# Crystals that contain oxygen compared by maximum zone-centre phonon frequency without LO shift, formation energy and electronic permittivity

Using VASP 6.6.1 at the PBE level, the maximum zone-centre phonon frequency without LO shift, formation energy and electronic permittivity were obtained for 13 crystals that contain oxygen. They are listed below.

```
crystal    structure  max. phonon at Γ, no LO shift (cm⁻¹)  formation energy (eV/atom)  electronic relative permittivity
ZrTi3O8        P-4m2                                   662                      -3.148                               6.1
ScAlO3            Cm                                   775                      -3.145                               4.0
Ca2ZrTiO6     P4/mmm                                   792                      -3.103                               5.3
HfTiO4      I4_1/amd                                   891                      -3.098                               5.0
Sr2TiSnO6     P4/mbm                                   749                      -2.684                               5.2
Ba2TiSnO6       P4mm                                   692                      -2.639                               5.1
HfGeO4        P2_1/m                                   853                      -2.495                               4.3
Mg3ZnO4       P4/mmm                                   591                      -2.372                               3.7
SnSiO4            P2                                  1039                      -2.063                               2.9
MgZn2O3         Imm2                                   520                      -1.840                               4.1
NbNO          I4_1md                                   766                      -1.729                               8.8
Zn2SiO4       I4/mmm                                   809                      -1.566                               4.7
Na2Sn2O3        R-3m                                   695                      -1.357                               5.4
```

In this table the maximum zone-centre phonon frequency without LO shift and the electronic permittivity show no clear relation. At 1039 cm⁻¹, the maximum zone-centre phonon frequency without LO shift of SnSiO4 is the highest in the table. That of MgZn2O3, 520 cm⁻¹, is the lowest. These results say nothing about whether every crystal listed can actually be made. Some of them exist only on paper.